The table collects r2SCAN results from VASP for the effective electron mass, formation energy, mean nearest-neighbour distance and minimum direct gap of 13 crystals that contain zirconium.

| crystal | structure | electron mass (mₑ) | formation energy (eV/atom) | mean nearest-neighbour distance (Å) | minimum direct gap (eV) |
|---|---|---|---|---|---|
| Zr3HfS8 | C222 | 0.25 | -1.7113 | 2.530 | 0.70 |
| ZrZnO3 | I4/mcm | 0.28 | -2.4685 | 2.103 | 1.10 |
| Ba3ZrSn2O9 | Cmmm | 0.33 | -2.8975 | 2.239 | 3.19 |
| Mg4ZrSnO8 | F-43m | 0.36 | -2.9051 | 2.005 | 3.31 |
| ZrPb2O4 | I4/mmm | 0.41 | -2.2167 | 2.165 | 2.27 |
| KZr2BiO6 | P4/mmm | 0.47 | -2.7874 | 2.224 | 3.07 |
| Ba2SrZr3O9 | P4/mmm | 0.52 | -3.6338 | 2.259 | 4.03 |
| Ba3Zr2HfO9 | Cmmm | 0.52 | -3.6862 | 2.262 | 4.05 |
| BaCaZrHfO6 | Pm | 0.66 | -3.6347 | 2.151 | 4.25 |
| SrCaZr2O6 | I-42m | 0.88 | -3.6057 | 2.179 | 4.32 |
| BaMgZrHfO6 | I-4 | 1.13 | -3.4103 | 2.161 | 4.52 |
| ZrGeO4 | P4/nbm | 1.16 | -2.8047 | 1.857 | 4.17 |
| ZrHfSi2O8 | Pm | 2.09 | -3.2754 | 1.733 | 4.86 |

The formation energy ranges from -3.6862 eV/atom for Ba3Zr2HfO9 to -1.7113 eV/atom for Zr3HfS8. The data show a broad trend in which the minimum direct gap is smaller where the formation energy is higher.

ZrHfSi2O8 departs from this trend: its formation energy is higher than that of Ba3Zr2HfO9 (-3.2754 eV/atom against -3.6862 eV/atom), yet its minimum direct gap is larger (4.86 eV against 4.05 eV). The mean formation energy is -3.4525 eV/atom among the 5 crystals that contain barium and -2.7218 eV/atom among the others.